**Crystals that contain tantalum: minimum optical phonon frequency, Debye temperature and shear modulus**

The following table contains calculated values of the minimum optical phonon frequency, Debye temperature and shear modulus for 11 crystals that contain tantalum. The calculations were carried out in MACE with MACE-MPA-0.

\begin{tabular}{lrrrr}
\hline
crystal & structure & min. optical phonon at Γ (cm⁻¹) & elastic Debye temperature (K) & shear modulus (GPa) \\
\hline
ScTaGa2Ag2 & Pmc2\_1 & 63.48 & 267 & 39 \\
Ta3Cu4 & I4/mmm & 51.47 & 262 & 47 \\
NaNdTa2O6 & Fm-3m & -167.02 & 398 & 62 \\
TaPt7Si8 & Pm & 35.29 & 316 & 66 \\
TaSi2C3 & P3m1 & 51.60 & 509 & 77 \\
TaMo & Cmmm & 159.98 & 323 & 83 \\
Ta4Ru2N3 & C2/m & 67.19 & 362 & 90 \\
Ta3Nb3Al4 & Amm2 & 77.96 & 424 & 97 \\
Ta2Co9Mo & R3m & 85.13 & 448 & 109 \\
HfTaNbSi6 & P2 & 111.00 & 538 & 123 \\
TaMoC2 & P-3m1 & 94.41 & 590 & 176 \\
\hline
\end{tabular}

In this set, the shear modulus is highest for TaMoC2 and lowest for ScTaGa2Ag2, with values of 176 GPa and 39 GPa. A higher shear modulus tends to go with a higher Debye temperature in this table.

TaMo and NaNdTa2O6 run against this tendency. Although TaMo has the higher shear modulus (83 GPa, compared with 62 GPa for NaNdTa2O6), its Debye temperature of 323 K is lower than the 398 K of NaNdTa2O6. For the 3 crystals that contain molybdenum, the mean shear modulus is 123 GPa. For the remaining crystals it is 75 GPa. Imaginary phonon frequencies are reported in the table as negative values and are taken to mean that the structure, as given, is not stable.